## Point defects in crystals that contain arsenic: distance to the site's neighbours and change in volume per atom

The workflow computed distance to the site's neighbours and change in volume per atom for 8 point defects in crystals that contain arsenic. It used MACE-MPA-0 as the method and MACE as the program. The results are collected in the following table.

| crystal | crystal structure | defect | mean distance to neighbours (Å) | change in volume (%) |
|---|---|---|---|---|
| NiAs2 | Pnnm | 25% Al | 2.5723 | 6.255 |
| AlAs | wurtzite | 5.56% Pb | 2.7226 | 1.311 |
| ZrNi4As2 | P4_2/mnm | 6.25% Al | 2.5147 | 1.185 |
| Al2GaIn2As5 | R3m | Pb-doped, cell of 30 atoms | 2.7311 | 0.894 |
| AlInAs2 | P-4m2 | 12.5% Si | 2.5205 | 0.126 |
| AlGaIn4As2P4 | C222 | Si-doped, cell of 24 atoms | 2.5636 | −0.526 |
| AlGa2As3 | P3m1 | Si-doped, cell of 24 atoms | 2.4297 | −1.282 |
| GaInAsP | R3m | 25% Zn | 2.4457 | −3.015 |

The distance to the site's neighbours is largest for Pb-doped Al2GaIn2As5 (2.7311 Å) and smallest for Si-doped AlGa2As3 (2.4297 Å). In this table, a larger change in volume per atom tends to go with a larger distance to the site's neighbours. The tendency has exceptions. NiAs2 with 25% Al and Pb-doped Al2GaIn2As5 are an example of an exception. Although the change in volume per atom of NiAs2 with 25% Al is larger, at 6.255 % against 0.894 %, its distance to the site's neighbours is smaller, at 2.5723 Å against 2.7311 Å.